## Calculated maximum atomic spin moment and mean nearest-neighbour distance of crystals of space group R-3m

The following table contains the maximum atomic spin moment and mean nearest-neighbour distance of 9 crystals of space group R-3m. None of the values are measured. They were obtained from calculations with PBEsol in CP2K.

| crystal | max. spin moment of an atom (μB) | mean nearest-neighbour distance (Å) |
|---|---|---|
| Mn3BiO8 | 2.75 | 1.9323 |
| CrAuO2 | 3.07 | 2.0076 |
| CrAgO2 | 3.04 | 2.0115 |
| LiCrO2 | 3.06 | 2.0278 |
| HfVO4 | 1.24 | 2.0642 |
| NaCrO2 | 3.05 | 2.0954 |
| NiCu | 0.22 | 2.4849 |
| FeNi | 2.60 | 2.4854 |
| Al3Co | 0.00 | 2.5251 |

A larger maximum atomic spin moment usually goes together with a smaller mean nearest-neighbour distance in this table. Not every pair follows this rule. With 3.06 μB against 2.75 μB, LiCrO2 has a larger maximum atomic spin moment than Mn3BiO8, but its mean nearest-neighbour distance is larger: 2.0278 Å compared with 1.9323 Å. Averaged over the 6 crystals that contain oxygen, the maximum atomic spin moment is 2.70 μB. For the remaining crystals the mean is 0.94 μB. Of all the entries, Al3Co shows the smallest maximum atomic spin moment and CrAuO2 the largest, with values of 0.00 μB and 3.07 μB respectively.